# Table of density of states near the Fermi level and Fermi velocity for crystals of two elements

I calculated the density of states near the Fermi level and Fermi velocity of 11 crystals of two elements with SCAN, using GPAW 26.7.0, and the values are collected in the table below. Before these calculations I had relaxed the crystal structures with PBE. I added the mean atomic mass for comparison, but it comes straight from the formula rather than from the calculations.

```
crystal  structure  DOS within 0.2 eV of the Fermi level (states/eV per atom)  mean Fermi velocity (×10⁵ m/s)  mean atomic mass (u)
FeNi     CsCl type                                                      1.270                             3.2                    57
FePd     CsCl type                                                      1.044                             3.6                    81
FePt     CsCl type                                                      1.090                             3.8                   125
LuMg     CsCl type                                                      1.020                             4.2                   100
TiCo     CsCl type                                                      0.531                             4.5                    53
HfGe         P-3m1                                                      0.570                             4.5                   126
ScSe     rock salt                                                      0.610                             6.6                    62
LuHg     CsCl type                                                      0.483                             7.4                   188
GeTe       WC type                                                      0.406                             7.7                   100
WMo           Cmmm                                                      0.476                             8.2                   140
Li2Au          R3m                                                      0.335                             8.8                    70
```

I get the highest Fermi velocity for Li2Au (8.8 ×10⁵ m/s) and the lowest Fermi velocity for FeNi (3.2 ×10⁵ m/s). I see a general trend: a higher Fermi velocity usually comes with a lower density of states near the Fermi level.

Compare ScSe with TiCo. The Fermi velocity of ScSe is 6.6 ×10⁵ m/s, that of TiCo 4.5 ×10⁵ m/s, but the density of states near the Fermi level of ScSe, 0.610 states/eV per atom, is higher than that of TiCo, 0.531 states/eV per atom. Split by whether they contain iron, the crystals give mean Fermi velocities of 3.5 ×10⁵ m/s (those 3) and 6.5 ×10⁵ m/s (the rest).